Lattice parameter a and density of crystals of space group Pm-3m that contain fluorine

Calculated values of the lattice parameter a and density are reported for 7 crystals of space group Pm-3m that contain fluorine. VASP 6.6.1 was used throughout, with PBE as the method.

```
crystal  a (Å)  density (g/cm³)
Ba3CdF8   6.05            5.063
Sr3CdF8   5.77            4.553
Ca3CdF8   5.51            3.815
Mg3CdF8   5.13            4.141
KNa3F4    4.95            2.518
Li4ClF3   4.44            2.282
NaLi3F4   4.28            2.538
```

In most cases, the lattice parameter a is larger where the density is higher. This tendency does not hold for Mg3CdF8 and Ca3CdF8. Although Mg3CdF8 has the higher density of the two (4.141 g/cm³ against 3.815 g/cm³), its lattice parameter a, 5.13 Å, is smaller than that of Ca3CdF8, 5.51 Å. Down the group, the density varies without a consistent direction: Mg3CdF8 4.141 g/cm³, Ca3CdF8 3.815 g/cm³, Sr3CdF8 4.553 g/cm³, Ba3CdF8 5.063 g/cm³.